# Calculated maximum atomic spin moments of crystals of space group Imm2

We calculated the maximum atomic spin moments of 10 crystals of space group Imm2 with PBE. The calculations used VASP 6.6.1. The table gives the results. Before these calculations, all structures had been relaxed with PBEsol. The mean atomic mass comes from the chemical formula, not from the calculations.

| crystal | max. spin moment of an atom (μB) | mean atomic mass (u) |
|---|---|---|
| CoNiCu2 | 1.6 | 61 |
| Zn2CrGe2 | 2.0 | 66 |
| Ta2NbVO8 | 2.0 | 53 |
| ZrHf2TiVN5 | 1.1 | 62 |
| Co3Pd | 1.7 | 71 |
| Al2Co3GeO8 | 2.4 | 31 |
| KCrBiO3 | 2.7 | 58 |
| CrHg2Ge2 | 3.7 | 120 |
| FeCoNi | 2.5 | 58 |
| CrCd2Ge2 | 3.5 | 84 |

The maximum atomic spin moment is largest for CrHg2Ge2, at 3.7 μB, and smallest for ZrHf2TiVN5, at 1.1 μB. The mean atomic mass does not follow the maximum atomic spin moment in any clear way here. For the 4 crystals that contain chromium, the maximum atomic spin moment averages 3.0 μB. The remaining crystals average 1.9 μB.